Computed distance to the site's neighbours, substitution energy and change in volume per atom for point defects in crystals that contain niobium

All entries in the table come from SevenNet-0 calculations in SevenNet and give the distance to the site's neighbours, substitution energy and change in volume per atom of 11 point defects in crystals that contain niobium.

```
crystal     crystal structure                                                               defect  mean distance to neighbours (Å)  substitution energy (eV)  change in volume (%)
NbCr2             cubic Laves                                           Mn-doped, cell of 24 atoms                           2.4825                     -0.12                -0.453
TaNb3P4                  Pmm2  Zr-doped, −1.2% biaxial strain in the (010) plane, cell of 32 atoms                           2.5984                     -0.39                 0.574
NbPbS2               P6_3/mmc                                            I-doped, cell of 32 atoms                           2.7562                      1.11                 1.903
Hf2Ta3NbC6                 Pm                                            O-doped, cell of 24 atoms                           2.3729                     -2.90                 0.393
NbSiAs                 P4/nmm                                           Cu-doped, cell of 24 atoms                           2.5676                      0.84                 0.009
Ti2NbAs2C                P3m1                                           Mn-doped, cell of 24 atoms                           2.4319                      1.32                -0.973
Y2TaNbO8                   C2                                            P-doped, cell of 24 atoms                           2.3255                      6.50                 6.706
Nb2Cr2CN                 P4mm                                           Zr-doped, cell of 24 atoms                           2.2305                     -0.11                 0.948
Ba2TiNbO6              P4/mmm                                            F-doped, cell of 30 atoms                           2.3028                     -0.39                 1.026
Li2TaNbO6                  R3                                           Hg-doped, cell of 40 atoms                           2.4846                      4.46                 3.569
NbCuWMo                 F-43m                                           Fe-doped, cell of 32 atoms                           2.6975                     -0.15                 0.039
```

The values of change in volume per atom scatter without a clear dependence on distance to the site's neighbours. For Mn-doped NbCr2 and Hg-doped Li2TaNbO6, the distance to the site's neighbours is almost the same, 2.4825 Å and 2.4846 Å, whereas the change in volume per atom is clearly different, -0.453 % and 3.569 %. The 3 crystals that contain carbon have a mean distance to the site's neighbours of 2.3451 Å, the others one of 2.5269 Å. The distance to the site's neighbours is largest for I-doped NbPbS2, at 2.7562 Å, and smallest for Zr-doped Nb2Cr2CN, at 2.2305 Å. Only neutral defects are considered, and the pure elements serve as the reservoir for exchanged atoms.